Listed here are 11 crystals of space group P2/m and their lattice parameter b and volume per atom, each value calculated by VASP 6.6.1 with PBE+D3(BJ).

```json
[
  {"crystal": "ScTaBi2Cl2", "b (Å)": 3.206, "volume per atom (Å³)": 24.10},
  {"crystal": "TaNb3Se8", "b (Å)": 3.419, "volume per atom (Å³)": 21.32},
  {"crystal": "Ti2TaSnSe8", "b (Å)": 3.558, "volume per atom (Å³)": 22.47},
  {"crystal": "ZrSnS4", "b (Å)": 3.640, "volume per atom (Å³)": 22.30},
  {"crystal": "NbSbSe4", "b (Å)": 3.669, "volume per atom (Å³)": 24.09},
  {"crystal": "NbSnTe2Se2", "b (Å)": 3.675, "volume per atom (Å³)": 26.44},
  {"crystal": "HfTaTe4", "b (Å)": 3.752, "volume per atom (Å³)": 26.76},
  {"crystal": "SnSeS", "b (Å)": 3.757, "volume per atom (Å³)": 24.10},
  {"crystal": "Hf3TiTe8", "b (Å)": 3.838, "volume per atom (Å³)": 27.66},
  {"crystal": "Sn2Te2SeS", "b (Å)": 3.921, "volume per atom (Å³)": 27.59},
  {"crystal": "Bi8TeSe5", "b (Å)": 4.311, "volume per atom (Å³)": 30.48}
]
```

Lattice parameter b spans from 3.206 Å for ScTaBi2Cl2 to 4.311 Å for Bi8TeSe5. Crystals with a larger lattice parameter b mostly have a larger volume per atom, with some exceptions. One exception: the lattice parameter b of ZrSnS4 is larger than that of ScTaBi2Cl2, 3.640 Å against 3.206 Å, yet its volume per atom, 22.30 Å³, is smaller than 24.10 Å³.